The table lists the surface energy and work function of 11 films with (100) faces, calculated with r2SCAN in GPAW.

```
crystal        crystal structure    film  surface energy (J/m²)  work function (eV)
CeCu2Si2(100)             I4/mmm   8.1 Å                   1.77                 3.9
Ti3MoN2(100)                Imm2   8.3 Å                   1.98                 3.6
SrPtGe3(100)                I4mm   6.7 Å                   0.81                 3.9
Nb2C(100)                   Pnma  16.3 Å                   3.27                 3.3
NbAs2(100)                  C2/m   4.1 Å                   1.08                 5.1
NbWSi4(100)                 Cmmm   4.6 Å                   2.09                 4.3
LaGa3Cu(100)                I4mm   4.2 Å                   1.16                 4.1
SrPd2As2(100)             I4/mmm   6.5 Å                   0.87                 3.9
OsSb2(100)                  Pnnm   8.9 Å                   1.98                 4.7
FeSe2(100)                  Pnnm  21.2 Å                   1.72                 4.7
Sc2InNi2(100)             P4/mbm  10.6 Å                   1.54                 3.3
```

The surface energy and the work function show no clear relation in this table.